Computed volume per atom and density for a set of crystals of space group P3m1 that contain tin

Calculated values (PET-OMat-S, UPET) of the volume per atom and density for 10 crystals of space group P3m1 that contain tin follow. Some of these crystals exist only on paper. Calculations of this kind cannot tell which ones can be made.

| crystal | volume per atom (Å³) | density (g/cm³) |
|---|---|---|
| InAgSn | 24.09 | 7.8 |
| Si7Ge4SnC4 | 16.36 | 4.1 |
| SiGe6Sn | 25.01 | 4.8 |
| TiSi3SnC3 | 14.10 | 4.2 |
| Co7Ag2Sn3 | 14.65 | 9.3 |
| ZrHfSnSe6 | 25.49 | 6.2 |
| Fe6SiGe2Sn3 | 15.97 | 7.5 |
| SiGe3Sn4 | 29.45 | 5.1 |
| BaSr2Ti2SnO9 | 13.09 | 5.7 |
| Ge5Sn3 | 28.54 | 5.2 |

In this table, density and volume per atom show no clear relation. Density is the mean atomic mass divided by the volume per atom. With mass in u and volume in Å³, multiplying by 1.6605 gives g/cm³.